**Calculated band gaps for crystals of space group P3m1 that contain sulfur**

The table below lists the band gaps of 18 crystals of space group P3m1 that contain sulfur, calculated with r2SCAN in VASP 6.6.1. Before these calculations, each structure was relaxed with PBE. No calculation lies behind the mean atomic mass, which is determined by the composition given in the formula.

| crystal | band gap (eV) | mean atomic mass (u) |
|---|---|---|
| MnCd4S5 | 0.84 | 66.5 |
| LiGaTeS | 0.00 | 59.1 |
| K2Ge2CS | 0.00 | 44.6 |
| Zn5Hg3S8 | 0.85 | 74.1 |
| Hg4TeSe2S | 0.00 | 140.0 |
| Mg3Cd3SeS5 | 2.11 | 54.1 |
| Mg8SeS7 | 3.25 | 31.1 |
| MgHg5Se3S3 | 0.00 | 113.4 |
| Hg6TeSe2S3 | 0.00 | 132.1 |
| Li3LaCS | 1.90 | 34.0 |
| Cd5HgSe4S2 | 0.63 | 95.2 |
| Cd8Te3SeS4 | 0.58 | 93.1 |
| Hg6SeS5 | 0.00 | 120.2 |
| Hg2SeS | 0.00 | 128.1 |
| K2NaNb3S9 | 0.66 | 44.6 |
| Zn6SeS5 | 2.03 | 52.6 |
| ZnCd2SeS2 | 1.49 | 72.2 |
| Zn2Cd4TeS5 | 0.66 | 72.4 |

As a rule, though with exceptions, a crystal whose mean atomic mass is higher has a smaller band gap. Not every pair follows it, however. For Zn5Hg3S8 the mean atomic mass is 74.1 u and for K2Ge2CS it is 44.6 u, so Zn5Hg3S8 has the higher mean atomic mass, but its band gap of 0.85 eV is larger than the 0.00 eV found for K2Ge2CS. Cd5HgSe4S2 and LiGaTeS likewise run against the tendency, since Cd5HgSe4S2 combines the higher mean atomic mass of the two, 95.2 u versus 59.1 u, with a band gap of 0.63 eV that is larger than the 0.00 eV found for LiGaTeS.